Results for crystals that contain antimony: density and mean nearest-neighbour distance

Listed below are 18 crystals that contain antimony together with their density and mean nearest-neighbour distance. These quantities were computed with PET-MAD-S 1.6+D3(BJ), and the calculations were run in UPET 0.3.1. The mean atomic mass given in the table is not a result of the calculations. It follows directly from the chemical formula.

\begin{tabular}{lrrr}
\hline
crystal & mean atomic mass (u) & density (g/cm³) & mean nearest-neighbour distance (Å) \\
\hline
KSbF6 (Fm-3m) & 34.4 & 2.52 & 1.9854 \\
Al6Sb3AsP2 (Cm) & 55.3 & 3.70 & 2.4601 \\
Al2Ga4SbAs4P (C2) & 65.4 & 4.72 & 2.4381 \\
LiWSbO6 (Imma) & 45.4 & 5.12 & 1.9802 \\
In6SbAsP4 (C2) & 84.1 & 5.15 & 2.5771 \\
K2NbSbO6 (P4/mmm) & 38.9 & 5.15 & 2.1488 \\
GaInSb2 (P1) & 107.0 & 5.66 & 2.6909 \\
In3Sb2As (Imm2) & 110.5 & 5.71 & 2.6958 \\
BiSbS3 (Pnma) & 85.4 & 5.75 & 2.5808 \\
BiSb3Te2Se4 (Cm) & 114.5 & 6.50 & 2.8463 \\
Ga2BiSb (I-42d) & 117.5 & 6.51 & 2.6753 \\
BiSbTeSeS (P2/m) & 113.9 & 6.55 & 2.8076 \\
InBiSb4Te9 (Cm) & 130.6 & 6.61 & 2.9933 \\
Bi2Sb4Te9 (P-3m1) & 136.9 & 6.77 & 3.0491 \\
Sr2InSbN4 (C2/m) & 58.5 & 6.81 & 2.3093 \\
BiSbTe2Se (R3m) & 133.0 & 6.98 & 2.9797 \\
LuY2Ni3Sb3 (P3m1) & 99.3 & 8.09 & 2.6844 \\
IrSbS (Pmn2\_1) & 115.3 & 9.98 & 2.4689 \\
\hline
\end{tabular}

Among the crystals in the table, Bi2Sb4Te9 has the largest mean nearest-neighbour distance, at 3.0491 Å, and LiWSbO6 has the smallest mean nearest-neighbour distance, at 1.9802 Å. In general, the mean atomic mass tends to be higher where the mean nearest-neighbour distance is larger.

GaInSb2 and IrSbS do not follow the tendency. The mean nearest-neighbour distance is 2.6909 Å for GaInSb2 and 2.4689 Å for IrSbS, so larger for GaInSb2, while the mean atomic mass of GaInSb2 (107.0 u) is lower than that of IrSbS (115.3 u). In the comparison of In3Sb2As with Ga2BiSb, the expected relation is again not observed: In3Sb2As shows the larger mean nearest-neighbour distance (2.6958 Å versus 2.6753 Å), and yet its mean atomic mass of 110.5 u is lower than the value of 117.5 u for Ga2BiSb. For Al6Sb3AsP2 the mean nearest-neighbour distance is 2.4601 Å and for IrSbS it is 2.4689 Å, almost the same value, while the mean atomic mass amounts to 55.3 u for the former and 115.3 u for the latter.